## Basal-plane lattice thermal conductivity at 300 K and volume per atom: results for crystals of space group R-3m

The table below lists basal-plane lattice thermal conductivity at 300 K and volume per atom for 11 crystals of space group R-3m, calculated with PBEsol in Quantum ESPRESSO.

<table>
<tr><th>crystal</th><th>basal-plane lattice thermal conductivity at 300 K (W/(m K))</th><th>volume per atom (Å³)</th></tr>
<tr><td>B6O</td><td>262.46</td><td>7.3</td></tr>
<tr><td>B4C3</td><td>57.92</td><td>6.3</td></tr>
<tr><td>NaScO2</td><td>14.56</td><td>11.6</td></tr>
<tr><td>NaTlO2</td><td>5.98</td><td>13.5</td></tr>
<tr><td>KLaO2</td><td>5.94</td><td>18.2</td></tr>
<tr><td>KTlO2</td><td>5.29</td><td>15.5</td></tr>
<tr><td>GaInN2</td><td>4.75</td><td>10.9</td></tr>
<tr><td>RbTlO2</td><td>4.43</td><td>16.6</td></tr>
<tr><td>Li4NCl</td><td>3.49</td><td>12.3</td></tr>
<tr><td>Sr2AsI</td><td>1.80</td><td>34.6</td></tr>
<tr><td>MgPbSe2</td><td>1.52</td><td>24.3</td></tr>
</table>

B6O has the highest basal-plane lattice thermal conductivity at 300 K, 262.46 W/(m K), and MgPbSe2 the lowest, 1.52 W/(m K). Crystals with a larger volume per atom mostly have a lower basal-plane lattice thermal conductivity at 300 K.

Compare KLaO2 and Li4NCl: KLaO2 has the larger volume per atom (18.2 Å³, 12.3 Å³), yet its basal-plane lattice thermal conductivity at 300 K of 5.94 W/(m K) is higher than that of Li4NCl, 3.49 W/(m K). Basal-plane lattice thermal conductivity at 300 K decreases steadily down the group: NaTlO2 5.98 W/(m K), KTlO2 5.29 W/(m K), RbTlO2 4.43 W/(m K).